The table below covers 14 crystals that contain antimony. For each one it gives the mean nearest-neighbour distance, density and formation energy as I computed them with PBE in VASP.

```
crystal	structure	mean nearest-neighbour distance (Å)	density (g/cm³)	formation energy (eV/atom)
Al3Ga2SbP4	Cm	2.4106	3.445	-0.42
Cs2AgSbI6	P4/mmm	3.2247	4.581	-0.91
Al8Bi3Sb3P2	P3m1	2.6061	4.591	-0.11
GaInSbP	Ima2	2.5556	4.978	-0.15
In2SbP	Cm	2.6562	5.102	-0.14
GaIn5Sb6	P3m1	2.8263	5.365	-0.11
GaIn3Sb4	Cm	2.7846	5.367	-0.12
GaInBSb3	Cm	2.5191	5.638	0.21
In4SbAs2N	Pm	2.4639	5.715	0.01
MnSb4	C2/m	2.6424	6.516	0.05
In4SbAs3	Cmmm	2.8843	6.660	-0.02
AgSbTeSe	P3m1	2.9529	6.735	-0.11
GaInSbN3	I4mm	2.1633	7.095	0.49
Pt6PbSb	P4/mmm	2.8714	17.940	-0.10
```

In general, the density and the formation energy go up together here. Where the density is higher, the formation energy tends to be higher too. I'd point to AgSbTeSe and GaInBSb3 as one exception. The density is 6.735 g/cm³ for AgSbTeSe and 5.638 g/cm³ for GaInBSb3, while the formation energy is -0.11 eV/atom for AgSbTeSe and 0.21 eV/atom for GaInBSb3, so the formation energy of AgSbTeSe is lower despite its higher density. The mean formation energy is 0.02 eV/atom among the 8 crystals that contain indium, against -0.27 eV/atom among those that don't.

Keep in mind that PBE tends to overestimate volumes a little, which makes the densities slightly too low.